A table of density and mean nearest-neighbour distance for crystals of space group Pmmm

We report the density and mean nearest-neighbour distance of 12 crystals of space group Pmmm, calculated at the SevenNet-0 level with SevenNet. The formula alone determines the mean atomic mass listed in the table.

| crystal | density (g/cm³) | mean atomic mass (u) | mean nearest-neighbour distance (Å) |
|---|---|---|---|
| ZrTiO4 | 4.7 | 33.8 | 2.020 |
| Ge4TeSeS2 | 5.1 | 70.2 | 2.805 |
| Sr3HfF10 | 5.4 | 45.1 | 2.320 |
| Zr3SiO8 | 5.7 | 35.8 | 2.074 |
| Zr3TiO8 | 5.7 | 37.5 | 2.159 |
| HfTi2NbO8 | 5.9 | 41.3 | 2.008 |
| LiLaPbP2 | 6.1 | 83.0 | 2.680 |
| AlIn3Sb3As | 6.4 | 101.5 | 2.873 |
| ZrHfO4 | 7.1 | 55.6 | 2.106 |
| HfIrRu2O8 | 8.5 | 58.4 | 2.006 |
| Fe2Co3Ni3 | 8.8 | 58.1 | 2.440 |
| MnNiPdPt | 12.6 | 103.8 | 2.672 |

With 2.873 Å, the mean nearest-neighbour distance of AlIn3Sb3As is the largest in the set. At the other end, HfIrRu2O8 has 2.006 Å. Crystals with a larger mean nearest-neighbour distance tend to have a higher mean atomic mass as well. Compared with HfIrRu2O8, Zr3TiO8 has a larger mean nearest-neighbour distance (2.159 Å versus 2.006 Å) and yet a lower mean atomic mass (37.5 u versus 58.4 u).